**Data on boron vacancies: maximum shift of a host atom and outward shift of the neighbours**

This table collects the calculated maximum shift of a host atom and outward shift of the neighbours of 19 boron vacancies. All values come from PBE calculations carried out in GPAW.

| crystal | crystal structure | defect | max. shift of a host atom (Å) | mean outward shift of neighbours (Å) |
|---|---|---|---|---|
| B4SbP3 | P-43m | B vacancy, cell of 31 atoms | 0.53 | -0.1 |
| LiGeB4 | Pmmm | B vacancy (site 1 of 2), cell of 23 atoms | 0.48 | 0.3 |
| B2SeC | R3m | B vacancy (3-fold site), cell of 27 atoms | 0.37 | 0.4 |
| ZrB2 | P6/mmm | B vacancy, cell of 23 atoms | 0.07 | 0.1 |
| MnB2 | P6/mmm | B vacancy, cell of 23 atoms | 0.04 | 0.0 |
| BAs | I-4m2 | B vacancy, −0.8% biaxial strain in the (001) plane, cell of 31 atoms | 0.04 | 0.0 |
| LaAl2Ru2B | P4/mmm | B vacancy, cell of 23 atoms | 0.11 | 0.1 |
| BPO4 | I-4 | B vacancy, cell of 29 atoms | 0.20 | 0.1 |
| AlBAs2 | P-4m2 | B vacancy, cell of 31 atoms | 0.15 | 0.0 |
| BP | zinc blende | B vacancy, cell of 53 atoms | 0.01 | 0.0 |
| MoB4 | Immm | B vacancy, cell of 24 atoms | 0.24 | 0.1 |
| Al3GaB2As6 | Cm | B vacancy (site 2 of 2), cell of 35 atoms | 0.47 | 0.0 |
| WB2 | P6_3/mmc | B vacancy (site 1 of 3), cell of 47 atoms | 0.06 | 0.0 |
| LaB4C2 | Amm2 | B vacancy (5-fold site), cell of 27 atoms | 0.25 | 0.1 |
| GaBBi2 | P3m1 | B vacancy, cell of 35 atoms | 0.54 | -0.1 |
| HfB2 | P6/mmm | B vacancy, cell of 23 atoms | 0.04 | 0.0 |
| YB4 | P4/mbm | B vacancy (site 1 of 3), cell of 39 atoms | 0.24 | 0.0 |
| AlB4P5 | Cm | B vacancy (site 3 of 4), cell of 29 atoms | 0.19 | 0.0 |
| Ga2BAs3 | P3m1 | B vacancy, cell of 23 atoms | 0.75 | -0.1 |

The maximum shift of a host atom ranges from 0.01 Å for the B vacancy in BP to 0.75 Å for the B vacancy in Ga2BAs3. There is no evident connection here between maximum shift of a host atom and outward shift of the neighbours. The mean maximum shift of a host atom is 0.59 Å for the 3 crystals that contain gallium and 0.19 Å for the remainder.